Listed are 13 crystals that contain indium with their band gaps, as calculated by vdW-DF-C09 in SIESTA. Prior to these calculations, the structures had been relaxed with PBE. Mean atomic masses were determined from the formulae and are not outputs of the calculations.

```
crystal,mean atomic mass (u),band gap (eV)
GaInN2 (P-4m2),53.14,0.209
YInN2 (P4/nmm),57.94,0.649
Al2In2Sb3N (Pmm2),82.86,0.000
ScInO3 (C2/m),41.55,2.596
GaInSe2 (P4/mmm),85.62,0.000
LuInCu2 (Heusler),104.22,0.000
AlInBN3 (P3m1),32.44,0.935
ScInN2 (R-3m),46.95,1.831
LuInAg2 (Heusler),126.38,0.000
AlInSbAs (P3m1),84.62,0.000
Al2In2Sb3P (Pmm2),84.98,0.160
Y3Sc4InN8 (Pm),42.09,0.433
LuInAu2 (Heusler),170.93,0.000
```

Although the mean atomic mass is almost equal for ScInO3 and Y3Sc4InN8 (41.55 u against 42.09 u), the band gap differs clearly, at 2.596 eV and 0.433 eV. On the whole, the band gap is smaller where the mean atomic mass is higher, although the tendency is not strict.

One departure from this is found for Al2In2Sb3P compared with Al2In2Sb3N. The mean atomic mass is higher for Al2In2Sb3P (84.98 u against 82.86 u), but the band gap is larger (0.160 eV against 0.000 eV). Among the 3 crystals that contain scandium, the band gap averages 1.620 eV, against 0.195 eV among the others.